## Crystals of space group Immm, calculated formation energy and volume per atom

Calculated values (PBE, the unnamed code) of the formation energy and volume per atom are tabulated for 13 crystals of space group Immm.

| crystal | formation energy (eV/atom) | volume per atom (Å³) |
|---|---|---|
| Mg3Zn2O5 | −2.120 | 9.84 |
| SnSiO4 | −1.960 | 10.33 |
| TiSn3O8 | −1.940 | 12.11 |
| Zr2Ti2VN5 | −1.499 | 10.62 |
| TiNb2N3 | −1.228 | 10.41 |
| Sc2GaN3 | −1.206 | 10.98 |
| Y2AlSi2 | −0.744 | 20.43 |
| Co2NiSi6 | −0.461 | 12.93 |
| CdPb2TeSe2 | −0.456 | 29.50 |
| Co4RuSi10 | −0.417 | 13.30 |
| CoNi4Si10 | −0.396 | 13.24 |
| Ti2NiSi6 | −0.281 | 15.43 |
| Mn2Ru3 | 0.085 | 13.01 |

The volume per atom of CdPb2TeSe2, 29.50 Å³, is the largest volume per atom in the table. At the other end stands Mg3Zn2O5 with 9.84 Å³. A higher formation energy tends to go with a larger volume per atom, though not in every case.

An exception is Mn2Ru3: its formation energy is higher than that of Y2AlSi2 (0.085 eV/atom against −0.744 eV/atom), yet its volume per atom is smaller (13.01 Å³ against 20.43 Å³). The tendency is also not followed by TiNb2N3 when compared with TiSn3O8. Although a higher formation energy is recorded for TiNb2N3 (−1.228 eV/atom, against −1.940 eV/atom for TiSn3O8), its volume per atom of 10.41 Å³ is smaller than that of TiSn3O8, which is 12.11 Å³.

Volumes calculated with PBE are usually slightly larger than measured ones, so the densities come out slightly too low.